The entries in the table are the volume per atom and density of states near the Fermi level of 11 crystals that contain lanthanum, computed with PBE in Quantum ESPRESSO 7.5.

\begin{tabular}{lrrr}
\hline
crystal & structure & volume per atom (Å³) & DOS within 0.2 eV of the Fermi level (states/eV per atom) \\
\hline
LaY4Mg5 & P4/mmm & 28.2 & 1.24 \\
LaPt2 & cubic Laves & 20.2 & 0.39 \\
La3PbC & Pm-3m & 28.9 & 0.52 \\
LaY & R3m & 34.8 & 1.56 \\
LaMgHg2 & Heusler & 25.8 & 0.49 \\
LaInPt & P-62m & 24.3 & 0.72 \\
LaAl3Au & I4mm & 21.1 & 0.26 \\
LaIr3B2 & P6/mmm & 14.0 & 0.38 \\
La3Y & P6\_3/mmc & 36.6 & 1.84 \\
SrLaBi & I4/mmm & 37.0 & 0.98 \\
LaRhGe3 & I4mm & 20.2 & 0.34 \\
\hline
\end{tabular}

- The volume per atom and the density of states near the Fermi level go roughly hand in hand: a larger volume per atom usually comes with a higher density of states near the Fermi level.
- LaAl3Au and LaIr3B2 go against this trend. LaAl3Au has the larger volume per atom of the two (21.1 Å³ against 14.0 Å³), yet its density of states near the Fermi level, 0.26 states/eV per atom, is lower than that of LaIr3B2, 0.38 states/eV per atom.
- Of the crystals listed, SrLaBi has the largest volume per atom, 37.0 Å³, and LaIr3B2 the smallest, 14.0 Å³.

PBE usually gives volumes slightly larger than measured ones, and so densities that are slightly too low.